Calculated values only: surface energy, electron affinity and ionisation energy of 10 films that contain titanium, obtained with GPAW 26.7.0 at the PBEsol level.

| crystal | crystal structure | film | surface energy (J/m²) | electron affinity (eV) | ionisation energy (eV) |
|---|---|---|---|---|---|
| Ti2N2O(110) | Cmc2_1 | 20.5 Å | 1.21 | 2.6 | 4.660 |
| SrCaTi2O6(100) | I-42m | 8.1 Å | 1.09 | 3.7 | 6.211 |
| HfTiO4(010) | P2_12_12 | 5.1 Å | 1.21 | 3.8 | 6.765 |
| CaTiO3(100) | Pnma | 8.2 Å | 1.14 | 4.0 | 6.312 |
| TiO2(110) | I4_1/amd | 4.0 Å | 1.59 | 4.2 | 6.025 |
| TiNiSn(110) | half-Heusler | 4.1 Å | 1.89 | 4.2 | 4.359 |
| Cs2TiCl6(111) | Fm-3m | 5.9 Å | 0.07 | 4.3 | 6.655 |
| ZrTiO4(100) | C2/m | 12.1 Å | 0.84 | 4.3 | 7.391 |
| TiSiO4(100) | Cmmm | 6.2 Å | 0.58 | 4.6 | 7.830 |
| TiS2(110) | I-42d | 7.6 Å | −0.17 | 5.5 | 6.606 |

Between TiNiSn(110) (4.359 eV) and TiSiO4(100) (7.830 eV) lies the whole spread of ionisation energy in this table. A higher surface energy tends to come with a lower ionisation energy in this set. Compare ZrTiO4(100) with TiS2(110). The surface energy of ZrTiO4(100) is 0.84 J/m², that of TiS2(110) −0.17 J/m², and yet the ionisation energy of ZrTiO4(100) (7.391 eV) is higher than that of TiS2(110) (6.606 eV). Compare HfTiO4(010) with SrCaTi2O6(100) as well. The surface energy of HfTiO4(010) is higher (1.21 J/m² vs 1.09 J/m²), while the ionisation energy of HfTiO4(010) is higher (6.765 eV vs 6.211 eV).